Below are the shear modulus, mean nearest-neighbour distance, band gap and transverse speed of sound of 11 crystals that contain phosphorus. None of these numbers comes from experiment. They were all calculated in Quantum ESPRESSO 7.5 at the LDA level.

| crystal | shear modulus (GPa) | mean nearest-neighbour distance (Å) | band gap (eV) | transverse speed of sound (km/s) |
|---|---|---|---|---|
| La4AsP3 (Pm-3m) | 46.5 | 2.9859 | 0.0 | 2.9 |
| K2Mg2SbP (Imma) | 17.8 | 2.9147 | 1.5 | 2.5 |
| Ca2PBr (R-3m) | 26.8 | 2.8480 | 1.2 | 2.9 |
| Al2AsP (R-3m) | 49.6 | 2.5327 | 0.0 | 3.5 |
| NbP (I4_1md) | 114.2 | 2.5056 | 0.0 | 4.1 |
| TaP (I4_1md) | 125.7 | 2.4954 | 0.0 | 3.3 |
| Al2AsP (I-42d) | 44.3 | 2.3771 | 1.3 | 3.8 |
| Al4AsP3 (P-43m) | 45.9 | 2.3673 | 1.1 | 4.1 |
| Al4AsP3 (P3m1) | 44.1 | 2.3658 | 1.5 | 4.0 |
| GaBP2 (P-4m2) | 87.2 | 2.0875 | 0.2 | 4.7 |
| BP (zinc blende) | 168.3 | 1.9456 | 1.1 | 7.4 |

The transverse speed of sound and the mean nearest-neighbour distance tend to move in opposite directions in this table. A crystal with a higher transverse speed of sound will most often have a smaller mean nearest-neighbour distance. A few may break the pattern. Here is a case that breaks the rule. NbP has a transverse speed of sound of 4.1 km/s, Al2AsP (I-42d) one of 3.8 km/s. So the transverse speed of sound is higher for NbP. Its mean nearest-neighbour distance is 2.5056 Å, though, and that is larger than 2.3771 Å for Al2AsP (I-42d). For BP the transverse speed of sound is 7.4 km/s. No crystal in the table goes above that. For K2Mg2SbP it is 2.5 km/s, and none goes below.